The table below lists the shear modulus, bulk modulus and volume per atom of 13 crystals of three elements, all calculated with PBEsol in VASP.

| crystal | shear modulus (GPa) | bulk modulus (GPa) | volume per atom (Å³) |
|---|---|---|---|
| Y2BiAs (P4/mmm) | 41.52 | 69.37 | 27.13 |
| Y3ScP4 (Pm-3m) | 63.25 | 93.40 | 21.09 |
| Ti3AlGe (Pm-3m) | 42.66 | 97.15 | 19.80 |
| Nb2SiAs (P6_3/mmc) | 84.68 | 164.23 | 17.13 |
| CuBiO2 (R-3m) | 19.00 | 107.27 | 17.08 |
| Li2CdAg (F-43m) | 12.58 | 48.75 | 16.88 |
| Ta2AlCu (Pmmm) | 71.73 | 182.38 | 15.48 |
| NbAl2Ru (I-4m2) | 56.00 | 181.61 | 14.95 |
| BaTa2O6 (Pbam) | 67.84 | 132.94 | 13.80 |
| MgTiN2 (I-42d) | 59.03 | 148.17 | 12.39 |
| GaAlN2 (Pmn2_1) | 113.50 | 196.10 | 10.91 |
| TaMoC2 (Imm2) | 195.29 | 336.76 | 10.75 |
| ScBN2 (P4/mmm) | 133.04 | 218.69 | 9.12 |

Looking at the bulk modulus, the values span from 48.75 GPa for Li2CdAg to 336.76 GPa for TaMoC2. The shear modulus and the bulk modulus broadly move together here, with a higher shear modulus typically paired with a higher bulk modulus. One exception to this is BaTa2O6, which has a higher shear modulus than NbAl2Ru (67.84 GPa against 56.00 GPa), yet its bulk modulus of 132.94 GPa is lower than the 181.61 GPa of NbAl2Ru. The same happens with Y3ScP4 and CuBiO2: although the shear modulus of Y3ScP4 is higher (63.25 GPa compared with 19.00 GPa), the bulk modulus of Y3ScP4 is lower, at 93.40 GPa against 107.27 GPa for CuBiO2. The 3 crystals that contain tantalum have a mean bulk modulus of 217.36 GPa, while the others average 132.47 GPa.